For 14 crystals of space group P4mm we ran PBE calculations in VASP 6.6.1. The table shows the resulting density and volume per atom. The mean atomic mass column is not computed by the method. It is fixed by the formula of each crystal.

| crystal | density (g/cm³) | mean atomic mass (u) | volume per atom (Å³) |
|---|---|---|---|
| LiTbBr3 | 4.66 | 81.1 | 28.90 |
| Ti3Te2Se | 6.19 | 79.6 | 21.35 |
| ScSiS3 | 2.66 | 33.8 | 21.10 |
| Mg2CdO3 | 3.69 | 34.8 | 15.69 |
| CuSbSe4 | 5.15 | 83.5 | 26.91 |
| Be3TeO2 | 3.80 | 31.1 | 13.59 |
| Al2Pt | 8.22 | 83.0 | 16.77 |
| Sr3Zn2H | 2.98 | 65.8 | 36.70 |
| SiB6 | 2.51 | 13.3 | 8.79 |
| RuSiGe3 | 5.79 | 69.4 | 19.91 |
| Ga2Te2S | 4.56 | 85.3 | 31.06 |
| ZnBe4Te | 4.53 | 38.2 | 14.00 |
| KNbMo3 | 6.19 | 84.0 | 22.53 |
| MgHfO | 7.84 | 72.9 | 15.45 |

The largest volume per atom in the table belongs to Sr3Zn2H (36.70 Å³). The smallest volume per atom belongs to SiB6 (8.79 Å³). If you compare pairs of crystals, the one with the higher mean atomic mass mostly also has the larger volume per atom. Compare Al2Pt with Sr3Zn2H: Al2Pt has a higher mean atomic mass (83.0 u versus 65.8 u), and still its volume per atom of 16.77 Å³ is smaller than the 36.70 Å³ of Sr3Zn2H. The 3 crystals that contain oxygen have a mean volume per atom of 14.91 Å³. For the others the mean is 22.55 Å³.